Below are calculated values of the density of states near the Fermi level, substitution energy and distance to the site's neighbours for 15 bismuth-doped crystals. The method is HSE06, and the program is the unnamed code.

| crystal | crystal structure | defect | DOS within 0.4 eV of the Fermi level (states/eV per atom) | substitution energy (eV) | mean distance to neighbours (Å) |
|---|---|---|---|---|---|
| TaC | rock salt | Bi-doped, cell of 54 atoms | 0.213 | 7.75 | 2.321 |
| PtSi | Pnma | Bi-doped, cell of 32 atoms | 0.255 | 5.77 | 2.915 |
| HfTi4N4 | I4/m | Bi-doped, cell of 36 atoms | 0.329 | 8.50 | 2.426 |
| Cu2GeSe3 | Imm2 | Bi-doped, cell of 30 atoms | 0.142 | 2.12 | 2.628 |
| Ti | P6/mmm | Bi-doped, cell of 36 atoms | 0.671 | 0.29 | 2.933 |
| CaCuO2 | P4/mmm | Bi-doped, cell of 32 atoms | 0.128 | 4.27 | 2.490 |
| RhSn2 | I4/mcm | Bi-doped, cell of 24 atoms | 0.308 | 0.65 | 3.255 |
| Al | fcc | Bi-doped, cell of 36 atoms | 0.352 | 1.61 | 3.007 |
| ScInTe2 | R3m | Bi-doped, cell of 28 atoms | 0.110 | 1.74 | 3.027 |
| HfC | rock salt | Bi-doped, cell of 32 atoms | 0.159 | 8.47 | 2.408 |
| MoN | WC type | Bi-doped, cell of 36 atoms | 0.407 | 5.05 | 2.403 |
| Mo3Sn | Pm-3n | Bi-doped, cell of 32 atoms | 0.459 | 1.73 | 2.865 |
| NiSi | P2_13 | Bi-doped, cell of 32 atoms | 0.228 | 3.04 | 2.814 |
| NbC | rock salt | Bi-doped, cell of 32 atoms | 0.261 | 7.82 | 2.330 |
| BaZnPdSb2 | P4/nmm | Bi-doped, cell of 30 atoms | 0.223 | 0.31 | 2.834 |

The data give no clear trend between the substitution energy and the density of states near the Fermi level. The density of states near the Fermi level of Bi-doped Ti is 0.671 states/eV per atom, the highest in the table. The density of states near the Fermi level of Bi-doped ScInTe2 is 0.110 states/eV per atom, the lowest. For Bi-doped ScInTe2 and Bi-doped Mo3Sn, the substitution energy is nearly the same, 1.74 eV against 1.73 eV. The density of states near the Fermi level differs clearly, 0.110 states/eV per atom against 0.459 states/eV per atom.

All defects here carry no charge. The energies refer to exchange of atoms with the pure elements.